Films that contain arsenic: calculated electron affinity and minimum direct gap

This table holds calculated values, not measured ones: the electron affinity and minimum direct gap of 9 films that contain arsenic, obtained with r2SCAN in GPAW 26.7.0.

```json
[
  {"crystal": "AlGaBAs3(11-20)", "crystal structure": "P3m1", "film": "3.8 Å", "electron affinity (eV)": 3.8, "minimum direct gap (eV)": 1.954},
  {"crystal": "AlAs(001)", "crystal structure": "Pa-3", "film": "3.5 Å", "electron affinity (eV)": 3.7, "minimum direct gap (eV)": 2.468},
  {"crystal": "RbAsF6(11-20)", "crystal structure": "R-3", "film": "11.4 Å", "electron affinity (eV)": 3.4, "minimum direct gap (eV)": 6.505},
  {"crystal": "GaAlAs2(010)", "crystal structure": "Cm", "film": "6.0 Å", "electron affinity (eV)": 4.4, "minimum direct gap (eV)": 1.316},
  {"crystal": "InAs(001)", "crystal structure": "Pa-3", "film": "3.7 Å", "electron affinity (eV)": 3.6, "minimum direct gap (eV)": 2.132},
  {"crystal": "Al2B3As5(100)", "crystal structure": "C2", "film": "4.1 Å", "electron affinity (eV)": 4.3, "minimum direct gap (eV)": 0.726},
  {"crystal": "AlIn2As3(010)", "crystal structure": "Imm2", "film": "12.6 Å", "electron affinity (eV)": 3.9, "minimum direct gap (eV)": 1.300},
  {"crystal": "BAs(110)", "crystal structure": "zinc blende", "film": "16.9 Å", "electron affinity (eV)": 4.7, "minimum direct gap (eV)": 1.805},
  {"crystal": "Al2SbAs(11-20)", "crystal structure": "R3m", "film": "10.5 Å", "electron affinity (eV)": 4.4, "minimum direct gap (eV)": 1.326}
]
```

Crystals with a larger minimum direct gap mostly have a smaller electron affinity. BAs(110) and Al2B3As5(100) go against this: with 1.805 eV against 0.726 eV, BAs(110) has the larger minimum direct gap, while its electron affinity (4.7 eV) is larger than that of Al2B3As5(100) (4.3 eV).